This entry holds the volume per atom and transverse speed of sound of 12 crystals of space group I4mm, as calculated with PBE in VASP 6.6.1.

```json
[
  {"crystal": "ScAlGaN3", "volume per atom (Å³)": 10.06, "transverse speed of sound (km/s)": 5.3},
  {"crystal": "Al3NiRu", "volume per atom (Å³)": 13.39, "transverse speed of sound (km/s)": 3.8},
  {"crystal": "LaAl3Ni", "volume per atom (Å³)": 19.43, "transverse speed of sound (km/s)": 3.1},
  {"crystal": "BaLaGaO4", "volume per atom (Å³)": 14.64, "transverse speed of sound (km/s)": 2.8},
  {"crystal": "CeNi2SiGe", "volume per atom (Å³)": 16.14, "transverse speed of sound (km/s)": 2.7},
  {"crystal": "FeCoNi", "volume per atom (Å³)": 11.19, "transverse speed of sound (km/s)": 2.7},
  {"crystal": "SrTi2PbO6", "volume per atom (Å³)": 12.85, "transverse speed of sound (km/s)": 2.6},
  {"crystal": "Ta2W2Mo", "volume per atom (Å³)": 16.80, "transverse speed of sound (km/s)": 2.5},
  {"crystal": "Sr4H4BrCl3", "volume per atom (Å³)": 20.57, "transverse speed of sound (km/s)": 2.4},
  {"crystal": "BaSr3Cl4F4", "volume per atom (Å³)": 21.38, "transverse speed of sound (km/s)": 2.3},
  {"crystal": "Ba3SrCl4F4", "volume per atom (Å³)": 23.10, "transverse speed of sound (km/s)": 2.1},
  {"crystal": "La4BiSb", "volume per atom (Å³)": 33.66, "transverse speed of sound (km/s)": 1.9}
]
```

ScAlGaN3 has the highest transverse speed of sound here, at 5.3 km/s, and La4BiSb the lowest, at 1.9 km/s. On the whole, the transverse speed of sound falls as the volume per atom rises: where the volume per atom is larger, the transverse speed of sound is mostly lower. The tendency does not hold for LaAl3Ni and SrTi2PbO6. Although LaAl3Ni has the larger volume per atom, 19.43 Å³ compared with 12.85 Å³, its transverse speed of sound of 3.1 km/s is higher than the 2.6 km/s of SrTi2PbO6. The mean transverse speed of sound is 4.1 km/s for the 3 crystals that contain aluminium and 2.4 km/s for the rest.